Volume per atom and bulk modulus of crystals of two elements

The table covers 12 crystals of two elements. Each row gives the volume per atom and bulk modulus as calculated with revTPSS in VASP 6.6.1.

```
crystal,volume per atom (Å³),bulk modulus (GPa)
RbF (rock salt),23.03,28
Sn3As4 (P-43m),27.52,41
GeSn (zinc blende),28.92,52
PbS (rock salt),26.27,59
ScBi (rock salt),26.64,64
ScSb (rock salt),24.90,70
InAs (rock salt),22.70,73
InN (rock salt),12.79,178
GaNi (CsCl type),11.76,183
NbMo (CsCl type),16.47,232
ZrN (rock salt),12.03,261
HfN (rock salt),11.47,285
```

The extremes of the bulk modulus are HfN at 285 GPa and RbF at 28 GPa. The volume per atom and the bulk modulus tend to move in opposite directions in this table. An exception to this is ScBi compared with RbF. Its volume per atom is larger (26.64 Å³ against 23.03 Å³), and still its bulk modulus (64 GPa) is higher than that of RbF (28 GPa). Averaged over the 3 entries that contain nitrogen, the bulk modulus is 241 GPa. The remaining crystals average 89 GPa.